## Results for films that contain oxygen: surface energy and mean nearest-neighbour distance

The table below lists surface energy and mean nearest-neighbour distance for 17 films that contain oxygen, all calculated with PET-OMat-S in UPET.

```
crystal          crystal structure    film  surface energy (J/m²)  mean nearest-neighbour distance (Å)
NaLiCl2O8(010)                Amm2   3.4 Å                   0.16                                1.596
CuBiTeO(100)                P4/nmm   8.1 Å                   0.29                                2.356
NbMnO4(100)                  I-4m2   7.9 Å                   0.36                                1.888
SrMoGeO6(11-20)               P312   5.2 Å                   0.43                                1.838
TeO2(001)               P2_12_12_1  13.2 Å                   0.45                                1.889
SnSiO4(100)                P-42_1m   8.9 Å                   0.75                                1.766
NaNbO3(11-20)                  R3c  11.0 Å                   0.75                                1.998
BeO(10-10)                wurtzite   4.7 Å                   0.81                                1.515
ZrHfO4(100)                  I-4m2   6.0 Å                   0.96                                1.994
NaCoO2(11-20)             P6_3/mmc   4.4 Å                   0.98                                1.944
LaLuO3(001)                   Pnma   8.7 Å                   1.11                                2.206
NaAlO2(010)                 Pna2_1   3.5 Å                   1.36                                1.840
ZnO(110)                 rock salt  10.7 Å                   1.38                                2.097
CrMoO4(100)                   Cmmm   6.5 Å                   1.51                                1.870
Li3Al2GaO6(010)               C2/m   8.5 Å                   1.83                                1.900
ZrO2(010)                   P2_1/c   5.2 Å                   2.15                                1.979
SiO2(0001)                  P3_221  12.7 Å                   2.23                                1.606
```

There is no obvious pattern linking the mean nearest-neighbour distance to the surface energy in these results. The surface energy runs from 0.16 J/m² for NaLiCl2O8(010) up to 2.23 J/m² for SiO2(0001).